None of the values below were measured. The Young's modulus and electron–phonon coupling constant of these 6 crystals that contain hydrogen were calculated with r2SCAN in the unnamed code.

| crystal | Young's modulus (GPa) | electron–phonon coupling λ |
|---|---|---|
| ScH2 (fluorite) | 180.5 | 0.32 |
| LuH2 (fluorite) | 170.0 | 0.33 |
| MoH2 (fluorite) | 254.8 | 0.96 |
| ZrH2 (I4/mmm) | 73.5 | 0.21 |
| TiH2 (I4/mmm) | 69.0 | 0.24 |
| LaH2 (fluorite) | 92.9 | 0.26 |

Looking at Young's modulus alone, MoH2 leads with 254.8 GPa, and TiH2 trails with 69.0 GPa. Where the electron–phonon coupling constant is larger, the Young's modulus is mostly higher too. LuH2 and ScH2 go against this tendency. LuH2 has the larger electron–phonon coupling constant (0.33 against 0.32), yet its Young's modulus is lower than that of ScH2: 170.0 GPa compared with 180.5 GPa.